The table lists the ionisation energy, electron affinity, surface energy and band gap of 10 films that contain arsenic, calculated with LDA in VASP.

```
crystal,crystal structure,film,ionisation energy (eV),electron affinity (eV),surface energy (J/m²),band gap (eV)
AlIn2As2P(010),Cm,4.1 Å,5.5,3.905,0.6,1.642
Ga2InAs3(100),Imm2,6.1 Å,5.1,4.971,0.8,0.177
Al3As2P(100),I-4m2,9.9 Å,5.6,4.849,1.0,0.739
Ga3Sb2As(100),I-4m2,4.2 Å,5.0,4.251,0.6,0.740
AlGa2In2As5(010),Cm,4.1 Å,5.4,3.903,0.6,1.518
GaInBiAs(11-20),P3m1,4.3 Å,5.1,3.808,0.4,1.321
Ga3SbAsP(100),Imm2,4.0 Å,4.9,4.058,0.6,0.822
AlGa4As3P2(11-20),R3m,5.9 Å,5.4,5.202,0.9,0.181
Al2Ga3As2P3(11-20),R3m,7.8 Å,5.5,4.472,0.9,1.042
Al2InSb2As(100),I-4m2,4.3 Å,5.0,4.117,0.6,0.921
```

A larger electron affinity mostly goes with a smaller band gap in this table. Compare AlIn2As2P(010) with GaInBiAs(11-20). The electron affinity of AlIn2As2P(010) is larger (3.905 eV against 3.808 eV), while its band gap is larger (1.642 eV against 1.321 eV). The band gap ranges from 0.177 eV for Ga2InAs3(100) to 1.642 eV for AlIn2As2P(010).